Calculated maximum atomic spin moment and maximum gap near the Fermi level for 7 nitrogen-doped crystals are given in the table. The calculations used PBE as implemented in CP2K.

| crystal | crystal structure | defect | max. spin moment of an atom (μB) | max. gap near the Fermi level (eV) |
|---|---|---|---|---|
| TiSiO4 | C2 | N-doped, cell of 36 atoms | 0.826 | 1.675 |
| Ba2HfTiO6 | Amm2 | N-doped, cell of 40 atoms | 0.871 | 1.440 |
| LuScSi2O7 | C2 | N-doped, cell of 33 atoms | 0.914 | 2.838 |
| TeO2 | P4_32_12 | N-doped, cell of 24 atoms | 0.600 | 1.854 |
| NaNbO3 | R3c | N-doped, cell of 30 atoms | 0.793 | 1.475 |
| SiGeO4 | C222_1 | N-doped, cell of 24 atoms | 0.945 | 2.392 |
| TeO3 | R-3c | N-doped, cell of 32 atoms | 0.974 | 0.740 |

The maximum gap near the Fermi level ranges from 0.740 eV for N-doped TeO3 to 2.838 eV for N-doped LuScSi2O7. Comparing the maximum gap near the Fermi level with the maximum atomic spin moment across the table, no consistent relation emerges. A mean maximum gap near the Fermi level of 2.302 eV is found for the 3 crystals that contain silicon, compared with 1.377 eV for the remainder.